The values below are shear modulus, Debye temperature, Poisson's ratio and bulk modulus of 13 crystals of space group Fmmm, computed with PET-OMAD-S as implemented in UPET 0.3.1.

| crystal | shear modulus (GPa) | elastic Debye temperature (K) | Poisson's ratio | bulk modulus (GPa) |
|---|---|---|---|---|
| VW2 | 96 | 337.8 | 0.3317 | 255 |
| TiW6 | 96 | 314.4 | 0.3331 | 257 |
| TiMoSi | 96 | 520.4 | 0.2711 | 178 |
| HfMoSi | 95 | 396.3 | 0.2681 | 174 |
| ZrMoSi | 94 | 466.7 | 0.2622 | 166 |
| ReMo2 | 91 | 347.3 | 0.3587 | 291 |
| TaW2 | 90 | 290.2 | 0.3403 | 253 |
| CaCu2Si2 | 62 | 476.6 | 0.2346 | 96 |
| Nb3W2 | 57 | 277.6 | 0.3653 | 194 |
| Ta2Mo | 45 | 226.1 | 0.3953 | 198 |
| Ta2Ag | 42 | 218.3 | 0.3819 | 166 |
| Nb2Ag | 41 | 269.3 | 0.3735 | 147 |
| CsK3Pd2Cl8 | 7 | 169.0 | 0.2553 | 13 |

- In this table, shear modulus and Debye temperature tend to rise together.
- The tendency does not hold for TiW6 and CaCu2Si2. With 96 GPa against 62 GPa, TiW6 leads in shear modulus, while its Debye temperature of 314.4 K is lower than the 476.6 K of CaCu2Si2.
- In the series TiMoSi 96 GPa, ZrMoSi 94 GPa, HfMoSi 95 GPa, one element moves down its group, but the shear modulus neither rises nor falls throughout.